I calculated the minimum direct gaps of 18 crystals that contain oxygen with revPBE+D3(BJ), using CP2K 2026.2, and the values are collected in the table below. The column with the mean atomic mass is taken from the formula, not from the calculations.

```
crystal            mean atomic mass (u)  minimum direct gap (eV)
CO2 (Ima2)                           15                      7.1
MgO2 (R-3m)                          19                      2.5
KNO2 (Cm)                            21                      2.6
Na2CaOF2 (P4/mmm)                    23                      2.5
Mg3ZnO4 (P4/mmm)                     25                      3.6
Mg3ZnO4 (R-3m)                       25                      3.2
SiGeO4 (P6_3mc)                      27                      4.0
MgGeO3 (R-3)                         29                      3.8
KCdCO3F (P-6m2)                      33                      1.9
Al2GaInO6 (R3)                       33                      3.3
AlInO3 (R32)                         38                      2.7
SiGeSn2O8 (P2/m)                     39                      1.1
Cd2As2O7 (C2/m)                      44                      1.9
GaInCu2O4 (P2/m)                     47                      0.3
SnO2 (Imma)                          50                      1.7
Sn2CO2 (I-4m2)                       56                      0.2
CeO2 (fluorite)                      57                      2.1
CaPbO2 (Pmma)                        70                      1.0
```

Of all the crystals here, CO2 has the largest minimum direct gap, 7.1 eV, and Sn2CO2 the smallest minimum direct gap, 0.2 eV. I see a general trend: a larger minimum direct gap usually comes with a lower mean atomic mass.

Compare MgGeO3 with MgO2. The minimum direct gap of MgGeO3 is 3.8 eV, that of MgO2 2.5 eV, but the mean atomic mass of MgGeO3, 29 u, is higher than that of MgO2, 19 u. The same happens with Al2GaInO6 and Na2CaOF2. The minimum direct gap is 3.3 eV for Al2GaInO6 and 2.5 eV for Na2CaOF2, so the minimum direct gap of Al2GaInO6 is larger, and still the mean atomic mass of Al2GaInO6 (33 u) is higher than that of Na2CaOF2 (23 u). The 3 crystals that contain tin have a mean minimum direct gap of 1.0 eV. For the others it is 2.8 eV.